### Computed surface energy, density of states near the Fermi level and work function of films with (010) faces

The table holds calculated surface energy, density of states near the Fermi level and work function. It covers 11 films with (010) faces. The method is PBEsol, and the program is Quantum ESPRESSO.

| crystal | crystal structure | film | surface energy (J/m²) | DOS within 0.2 eV of the Fermi level (states/eV per atom) | work function (eV) |
|---|---|---|---|---|---|
| RhIr3(010) | C2/m | 6.8 Å | 3.26 | 1.58 | 4.8 |
| NiPtRu2(010) | Cm | 5.3 Å | 2.87 | 1.54 | 4.9 |
| TiW3(010) | Cmmm | 4.5 Å | 3.21 | 1.44 | 4.7 |
| LiGaCo2O4(010) | C2/m | 4.2 Å | 1.42 | 1.42 | 4.2 |
| Ta3Mo2(010) | Fmmm | 9.2 Å | 2.77 | 0.94 | 4.8 |
| TiMo3CN(010) | Imm2 | 8.5 Å | 2.27 | 0.70 | 4.1 |
| VMo2Si5Ge(010) | Cm | 4.5 Å | 2.19 | 0.66 | 4.6 |
| AgS(010) | C2/c | 8.5 Å | 0.79 | 0.63 | 5.2 |
| Ti3NbCN3(010) | Cm | 4.5 Å | 3.21 | 0.49 | 3.6 |
| Pt2Te3Se(010) | Cm | 6.0 Å | 0.83 | 0.44 | 5.0 |
| WMoO5(010) | Amm2 | 3.7 Å | 0.61 | 0.35 | 4.8 |

The densities of states near the Fermi level mostly follow the surface energies. A crystal with a higher surface energy usually has a higher density of states near the Fermi level. Ti3NbCN3(010) and LiGaCo2O4(010) are one exception to this. The surface energy of Ti3NbCN3(010) is higher (3.21 J/m² against 1.42 J/m²). Its density of states near the Fermi level is lower (0.49 states/eV per atom against 1.42 states/eV per atom).